The table lists the maximum gap near the Fermi level and maximum atomic spin moment of 9 point defects in crystals that contain fluorine, as calculated with HSE06@PBE in GPAW 26.7.0. Prior to these calculations, all structures were relaxed with r2SCAN.

```
crystal,crystal structure,defect,max. gap near the Fermi level (eV),max. spin moment of an atom (μB)
BaIF,P4/nmm,"I vacancy, cell of 23 atoms",3.61,0.014
BaClF,P4/nmm,25% O,3.70,0.468
RbBe2BO3F2,R32,"F vacancy, cell of 35 atoms",5.66,0.067
AlF3,R-3c,"Si-doped, cell of 32 atoms",7.14,0.413
CaF2,fluorite,"H interstitial, cell of 25 atoms",5.05,0.258
NaHF2,R-3m,"Pb-doped, cell of 32 atoms",5.46,0.202
KGaF4,I-4m2,"Zn-doped, cell of 30 atoms",5.48,0.242
SrCa3F8,Pm-3m,12.5% O,4.14,0.495
PbF2,Pnma,"F vacancy (4-fold site), cell of 23 atoms",3.48,0.081
```

In this set, the maximum atomic spin moment and the maximum gap near the Fermi level appear to be unrelated. The maximum gap near the Fermi level ranges from 3.48 eV for the F vacancy in PbF2 to 7.14 eV for Si-doped AlF3.